The table lists the outward shift of the neighbours and maximum shift of a host atom of 8 point defects in crystals that contain arsenic. All values were calculated with PBE in VASP.

| crystal | crystal structure | defect | mean outward shift of neighbours (Å) | max. shift of a host atom (Å) |
|---|---|---|---|---|
| Al4AsP3 | P-4m2 | P-on-Al antisite (next to 4 P), +1.5% biaxial strain in the (001) plane, cell of 32 atoms | 0.013 | 0.04 |
| AlGa2As2P | P3m1 | Ga-on-As antisite (next to 3 Al and 1 Ga), cell of 24 atoms | 0.037 | 0.06 |
| In4As3P | I-42m | As-on-P antisite, cell of 32 atoms | 0.065 | 0.07 |
| Ga5As3P2 | R3m | Ga-on-P antisite (site 2 of 2), cell of 30 atoms | 0.041 | 0.07 |
| InAs | zinc blende | In-on-As antisite, cell of 32 atoms | 0.124 | 0.12 |
| In6SbAs4P | Pm | In-on-As antisite (site 4 of 4), cell of 24 atoms | 0.126 | 0.15 |
| AlGaSbAs | R3m | Ga-on-Sb antisite, cell of 28 atoms | -0.141 | 0.17 |
| Al3Sb2As | Imm2 | Sb vacancy, −1% biaxial strain in the (001) plane, cell of 29 atoms | -0.319 | 0.71 |

The largest outward shift of the neighbours belongs to the In-on-As antisite in In6SbAs4P. The smallest outward shift of the neighbours belongs to the Sb vacancy in Al3Sb2As. Knowing the maximum shift of a host atom of a crystal here says little about its outward shift of the neighbours. 4 crystals in the table contain aluminium. Their mean outward shift of the neighbours is -0.102 Å. The mean for the other crystals is 0.089 Å.